## Table of volume per atom and density for crystals that contain manganese

For 12 crystals that contain manganese, the volume per atom and density given here come from PET-OMat-S calculations run in UPET. Values of mean atomic mass come from the chemical formula rather than from the calculations.

| crystal | structure | volume per atom (Å³) | mean atomic mass (u) | density (g/cm³) |
|---|---|---|---|---|
| MnFeCo5Ni | P4/mmm | 10.945 | 58.02 | 8.8 |
| LiMnPO4 | Pnma | 11.154 | 22.41 | 3.3 |
| Mn3Fe7Co4 | P4/mmm | 11.333 | 56.53 | 8.3 |
| MnAlFe2 | Heusler | 11.466 | 48.40 | 7.0 |
| MnNi2Si | P4_2/mmc | 11.623 | 50.10 | 7.2 |
| Mn6FeNi7 | P4/mmm | 12.221 | 56.88 | 7.7 |
| Mn2Ru3 | Immm | 13.042 | 82.62 | 10.5 |
| MnFeAs | P-62m | 13.110 | 61.90 | 7.8 |
| MnPd4 | I4/mmm | 15.106 | 96.12 | 10.6 |
| MnAlInCu | P4mm | 15.160 | 65.07 | 7.1 |
| Y3MnO6 | P-62m | 17.263 | 41.77 | 4.0 |
| MnZnSe2 | R3m | 24.702 | 69.56 | 4.7 |

Among these crystals, the highest density belongs to MnPd4 and the lowest density to LiMnPO4. As a rule, though not strictly, mean atomic masses and densities rise together in this table. MnZnSe2 and Mn3Fe7Co4 go against this tendency: MnZnSe2 has the higher mean atomic mass (69.56 u against 56.53 u), yet its density is lower (4.7 g/cm³ against 8.3 g/cm³). Despite heavier atoms, MnZnSe2 has the lower density. The reason is the volume per atom: 24.702 Å³ for MnZnSe2 against 11.333 Å³ for Mn3Fe7Co4. Density is the mean atomic mass divided by that volume.